Crystals that contain arsenic compared by bulk modulus and shear modulus

This table covers 14 crystals that contain arsenic. Its columns hold the bulk modulus and shear modulus, which we obtain from PET-MAD-S 1.6 calculations in UPET 0.3.1.

\begin{tabular}{lrrr}
\hline
crystal & structure & bulk modulus (GPa) & shear modulus (GPa) \\
\hline
Nb4AsP3 & P1 & 166 & 96.55 \\
TaNb3AsP3 & Cm & 166 & 97.35 \\
AlIn2B3As6 & Cm & 82 & 51.07 \\
Al3Ga3As4P2 & Cm & 70 & 42.43 \\
La2Be3As2P2 & Amm2 & 69 & 27.43 \\
SrZrAs2 & R-3m & 69 & 50.24 \\
Al5SbAs3P & Cm & 65 & 38.51 \\
AlGa3InAs5 & Imm2 & 63 & 36.86 \\
Ga5SbAs3P & Cm & 62 & 40.30 \\
In4As3P & Amm2 & 58 & 24.99 \\
In5SbAs2P2 & I-4m2 & 56 & 25.10 \\
In5SbAs3P & Cm & 55 & 24.85 \\
Ga4In4Sb7As & Pm & 46 & 24.39 \\
Ca4AsPI2 & C2/m & 34 & 21.19 \\
\hline
\end{tabular}

Crystals with a higher shear modulus mostly have a higher bulk modulus as well. Compare Ga5SbAs3P and La2Be3As2P2. The shear modulus of Ga5SbAs3P is higher, 40.30 GPa against 27.43 GPa, but its bulk modulus is lower: 62 GPa against 69 GPa. Going down the group in Al5SbAs3P 38.51 GPa, Ga5SbAs3P 40.30 GPa, In5SbAs3P 24.85 GPa, the shear modulus does not change in one direction.